Listed below are the band gap, ionisation energy and electron affinity of 17 films with (001) faces. None of the values is taken from experiment: each was calculated with PBE0@PBE, with GPAW used for the runs. All structures used here had been relaxed beforehand, with PBEsol.

| crystal | crystal structure | film | band gap (eV) | ionisation energy (eV) | electron affinity (eV) |
|---|---|---|---|---|---|
| CaF2(001) | Pnma | 3.5 Å | 10.30 | 11.3 | 0.98 |
| LaNbO4(001) | I4_1/a | 11.5 Å | 6.67 | 8.4 | 1.77 |
| SiGeO4(001) | P2_1 | 7.0 Å | 5.67 | 9.9 | 4.22 |
| Al2O3(001) | C2/m | 21.9 Å | 5.37 | 8.3 | 2.97 |
| MgGeO3(001) | C2/c | 5.1 Å | 5.35 | 8.1 | 2.78 |
| ZrHfO4(001) | P2_1 | 10.4 Å | 5.21 | 6.2 | 0.96 |
| LaSbO4(001) | Pbcn | 7.7 Å | 4.65 | 8.0 | 3.32 |
| SnF2(001) | P4_12_12 | 10.2 Å | 4.63 | 6.6 | 1.97 |
| La2CdSnO6(001) | P2_1/c | 9.0 Å | 4.01 | 7.0 | 2.96 |
| CsBSe3(001) | P2_1/c | 5.9 Å | 3.36 | 5.6 | 2.20 |
| Ba2PbO4(001) | I4/mmm | 6.6 Å | 3.29 | 5.1 | 1.81 |
| AgCl(001) | rock salt | 21.8 Å | 3.17 | 6.9 | 3.68 |
| SnO2(001) | rutile | 4.8 Å | 2.80 | 8.0 | 5.22 |
| Li3AgHN(001) | – | 10 Å, Ag at the surface | 2.79 | 5.9 | 3.15 |
| Na3SbSe4(001) | I-43m | 18.5 Å | 2.68 | 6.6 | 3.95 |
| BiS2(001) | C2/m | 22.0 Å | 2.32 | 5.6 | 3.29 |
| Ir2SbAsS2(001) | P2_1 | 5.9 Å | 1.63 | 5.8 | 4.12 |

Of the crystals listed, CaF2(001) has the largest band gap (10.30 eV), while Ir2SbAsS2(001) has the smallest band gap (1.63 eV). As a rule, though not without exceptions, the ionisation energy is higher for those crystals whose band gap is larger. The trend does not hold for ZrHfO4(001) and SnO2(001): although ZrHfO4(001) has the larger band gap of the two (5.21 eV against 2.80 eV), its ionisation energy of 6.2 eV is lower than the 8.0 eV of SnO2(001). Likewise, the tendency is not followed by CsBSe3(001) and Na3SbSe4(001). For CsBSe3(001), a band gap of 3.36 eV is found, against 2.68 eV for Na3SbSe4(001), while the ionisation energy of CsBSe3(001) (5.6 eV) is lower than that of Na3SbSe4(001) (6.6 eV).